The table lists the maximum zone-centre phonon frequency without LO shift and lattice parameter a of 9 crystals of space group P-6m2 that contain tellurium. All values were calculated with rVV10 in the unnamed plane-wave code.

```
crystal,"max. phonon at Γ, no LO shift (cm⁻¹)",a (Å)
WTeS,383.1,3.3888
MoTe2,273.3,3.5958
TaMoTe4,259.8,3.6682
MoSnTe4,259.0,3.6772
NbMoTe4,256.7,3.6906
Ti3WTe8,263.7,3.7456
WSn3Te8,172.2,4.0101
ZnSnTe2,205.0,4.3434
InTe,190.8,4.4160
```

The maximum zone-centre phonon frequency without LO shift and the lattice parameter a tend to move in opposite directions. A higher maximum zone-centre phonon frequency without LO shift mostly goes with a smaller lattice parameter a. Compare Ti3WTe8 and MoSnTe4. Ti3WTe8 has a higher maximum zone-centre phonon frequency without LO shift, 263.7 cm⁻¹ against 259.0 cm⁻¹. Yet its lattice parameter a is larger, 3.7456 Å against 3.6772 Å. The lattice parameter a ranges from 3.3888 Å for WTeS to 4.4160 Å for InTe.